# Calculated maximum shift of a host atom, defect formation energy and outward shift of the neighbours of point defects in crystals that contain sodium

The following values of maximum shift of a host atom, defect formation energy and outward shift of the neighbours were calculated for 9 point defects in crystals that contain sodium with MACE-MPA-0, using MACE.

| crystal | crystal structure | defect | max. shift of a host atom (Å) | defect formation energy (eV) | mean outward shift of neighbours (Å) |
|---|---|---|---|---|---|
| Na3BrCl2 | P-6m2 | Cl-on-Br antisite, cell of 24 atoms | 0.063 | -0.405 | -0.062 |
| NaMnAs | P4/nmm | As vacancy, cell of 23 atoms | 0.087 | 2.894 | -0.046 |
| Na2Be3S4 | P-6m2 | Na vacancy (12-fold site), cell of 26 atoms | 0.130 | 1.818 | 0.034 |
| Na2AuAs | Cmcm | Au vacancy, cell of 31 atoms | 0.183 | 1.060 | -0.068 |
| NaLiNb2O6 | R3 | Nb-on-Li antisite, cell of 40 atoms | 0.205 | 1.300 | -0.064 |
| Na2IrO3 | C2/m | O vacancy (site 2 of 2), cell of 35 atoms | 0.205 | 3.759 | 0.025 |
| NaAlO2 | R-3m | Na-on-Al antisite, +1.2% biaxial strain in the (0001) plane, cell of 28 atoms | 0.237 | 7.379 | 0.231 |
| NaLiS2 | P3m1 | S-on-Li antisite (site 2 of 4), cell of 48 atoms | 0.284 | 3.180 | 0.105 |
| Na4SnO4 | P-1 | O vacancy (site 3 of 4), cell of 35 atoms | 0.578 | 3.267 | -0.229 |

The maximum shift of a host atom and the defect formation energy generally rise together across the table. The tendency does not hold for the Au vacancy in Na2AuAs and the As vacancy in NaMnAs. Although the Au vacancy in Na2AuAs has the larger maximum shift of a host atom, 0.183 Å compared with 0.087 Å, its defect formation energy of 1.060 eV is lower than the 2.894 eV of the As vacancy in NaMnAs.

Averaged over the 4 crystals that contain oxygen, the defect formation energy is 3.926 eV, against 1.709 eV for the rest. Of the crystals listed, the Na-on-Al antisite in NaAlO2 has the highest defect formation energy (7.379 eV) and the Cl-on-Br antisite in Na3BrCl2 the lowest defect formation energy (-0.405 eV).